# Calculated minimum direct gaps of crystals that contain gold

We calculated the minimum direct gaps of 8 crystals that contain gold. The method was PBEsol, and the runs were done in Quantum ESPRESSO 7.5. The mean atomic mass needs no calculation of this kind. You can read it off the formula.

```
crystal     structure  minimum direct gap (eV)  mean atomic mass (u)
AuPTe2O8           P2                     0.47                 50.93
K6CuAuO2        P-6m2                     0.94                 52.71
ScHf2AuO6        Pmm2                     1.80                 69.49
LiLa3Au2O6       C2/m                     2.87                 76.13
ScAu2BiO4       P-3m1                     1.70                 88.98
Zr2AuIrSn2        R3m                     1.41                134.84
Tl4Au6S5         P31m                     0.93                143.98
RbAu3AsI         P3m1                     0.65                146.37
```

In the table, LiLa3Au2O6 has the largest minimum direct gap. That value is 2.87 eV. At the other end sits AuPTe2O8, with 0.47 eV. The minimum direct gap and the mean atomic mass do not track each other here. Knowing one tells you little about the other. The minimum direct gap of K6CuAuO2 is 0.94 eV. That of Tl4Au6S5 is 0.93 eV, nearly the same. But their mean atomic mass values, 52.71 u and 143.98 u, are clearly apart.